# Density and mean nearest-neighbour distance of crystals of space group Cmmm

Here we compare density and mean nearest-neighbour distance for 8 crystals of space group Cmmm. The values come from calculations with SevenNet-l3i5, run in SevenNet. The mean atomic mass is not a calculated result. It follows from the formula.

\begin{tabular}{lrrr}
\hline
crystal & mean atomic mass (u) & density (g/cm³) & mean nearest-neighbour distance (Å) \\
\hline
HfVO4 & 49 & 7.072 & 1.98 \\
ZrTi3O8 & 30 & 5.062 & 2.10 \\
MnFe7 & 56 & 8.185 & 2.44 \\
TaWSi4 & 80 & 9.268 & 2.66 \\
TiTa3C4 & 80 & 12.047 & 2.22 \\
AlWS4 & 57 & 4.847 & 2.35 \\
SnTeO4 & 52 & 6.267 & 2.13 \\
LiGaO2 & 27 & 3.882 & 1.89 \\
\hline
\end{tabular}

The largest mean nearest-neighbour distance belongs to TaWSi4 (2.66 Å). The smallest mean nearest-neighbour distance belongs to LiGaO2 (1.89 Å). Look at mean nearest-neighbour distance and mean atomic mass side by side. A larger mean nearest-neighbour distance usually comes with a higher mean atomic mass. Not every crystal fits. MnFe7 has a larger mean nearest-neighbour distance than TiTa3C4 (2.44 Å against 2.22 Å), but a lower mean atomic mass (56 u against 80 u).